For 12 crystals of space group R-3, the shear modulus, elastic constant C11, elastic constant C44 and transverse speed of sound below were calculated with PBE in VASP.

```
crystal    shear modulus (GPa)  C11 (GPa)  C44 (GPa)  transverse speed of sound (km/s)
ZnGeCl6                   14.1         39         15                              2.10
CdSnO3                    41.3        235         27                              2.46
CaSnBi2O6                 43.7        143         40                              2.47
Li6MoO6                   48.9        144         67                              4.03
BaTiAl2O6                 52.3        261         23                              3.61
CaSnO3                    55.1        225         53                              3.33
Si                        62.6        178         62                              4.94
Li2NbBiO6                 74.2        217         86                              3.54
Lu2O3                     74.7        283         61                              2.85
MgHfO3                    75.3        290         67                              3.25
Li2NbSbO6                 98.3        266        115                              4.44
Li2NbAsO6                117.1        305        130                              5.01
```

Where the transverse speed of sound is higher, the elastic constant C44 tends to be higher as well. BaTiAl2O6 breaks this tendency: its transverse speed of sound is higher than that of Lu2O3 (3.61 km/s against 2.85 km/s), yet its elastic constant C44 is lower (23 GPa against 61 GPa). Compare Si with Li2NbBiO6 as well. The transverse speed of sound of Si is higher (4.94 km/s versus 3.54 km/s), while its elastic constant C44 is lower (62 GPa versus 86 GPa), which is another exception. Across Li2NbAsO6 5.01 km/s, Li2NbSbO6 4.44 km/s, Li2NbBiO6 3.54 km/s, where one element moves down its group, the transverse speed of sound drops step by step.